The table below lists the volume per atom and maximum atomic spin moment of 8 crystals of four elements, as calculated with PBEsol in VASP. Calculations of this kind do not show whether all of these crystals can be made, and some of them exist only on paper.

| crystal | volume per atom (Å³) | max. spin moment of an atom (μB) |
|---|---|---|
| TiMnNi2O6 (R3) | 9.4 | 2.4 |
| CuH2SO5 (P-1) | 9.9 | 0.6 |
| LaTiAl2O6 (Imm2) | 10.1 | 0.9 |
| KYCo2O6 (P4/mmm) | 10.4 | 1.4 |
| ZrTi2NbO8 (C2/m) | 11.3 | 0.2 |
| Mg2Co3Pt3C2 (P-4m2) | 12.5 | 1.1 |
| Cs2Cu2Br3Cl3 (Cm) | 28.0 | 0.4 |
| Mn2ZnCdTe4 (Cm) | 30.7 | 4.3 |

Of the crystals listed, Mn2ZnCdTe4 has the largest volume per atom (30.7 Å³), while TiMnNi2O6 has the smallest volume per atom (9.4 Å³). No clear relation between the maximum atomic spin moment and the volume per atom can be seen in this table. For the 5 crystals that contain oxygen, the volume per atom averages 10.2 Å³. The remaining crystals average 23.7 Å³.